Crystals of three elements: formation energy, Debye temperature, shear modulus and Poisson's ratio

Below are the formation energy, Debye temperature, shear modulus and Poisson's ratio of 16 crystals of three elements, all calculated in VASP 6.6.1 at the SCAN level.

```
crystal	formation energy (eV/atom)	elastic Debye temperature (K)	shear modulus (GPa)	Poisson's ratio
TiSiO4 (Cmmm)	-3.11	943	150.59	0.264
GaB3P4 (P-43m)	-0.27	807	120.12	0.140
PbTiO3 (cubic perovskite)	-2.59	530	112.32	0.270
MgTiO3 (cubic perovskite)	-2.82	784	99.89	0.290
YAlO3 (R32)	-3.48	620	84.15	0.307
Al4As3P (P-43m)	-0.63	432	45.73	0.256
Al4SbAs3 (P-43m)	-0.47	373	41.32	0.256
Ca4TeS3 (Pm-3m)	-2.21	401	40.39	0.196
Al3SbAs2 (P3m1)	-0.43	361	39.78	0.254
Al2SbAs (P-4m2)	-0.37	342	37.64	0.256
YRuBi (half-Heusler)	-0.34	233	37.29	0.334
Al4Sb3As (I-42m)	-0.29	319	34.97	0.258
BaTiS3 (R3m)	-1.90	339	34.47	0.287
Pb2SeS (P4/mmm)	-0.61	218	31.23	0.269
NaLi2As (Heusler)	-0.70	400	27.20	0.185
Ba3SeS2 (P-6m2)	-2.35	227	22.21	0.280
```

Of all entries, TiSiO4 has the highest Debye temperature, at 943 K, while Pb2SeS has the lowest, at 218 K. Crystals with a higher shear modulus mostly have a higher Debye temperature as well. The trend fails for YRuBi against NaLi2As. With the higher shear modulus (37.29 GPa against 27.20 GPa), YRuBi has the lower Debye temperature (233 K against 400 K). The 4 crystals that contain oxygen have a mean Debye temperature of 719 K, the others one of 371 K.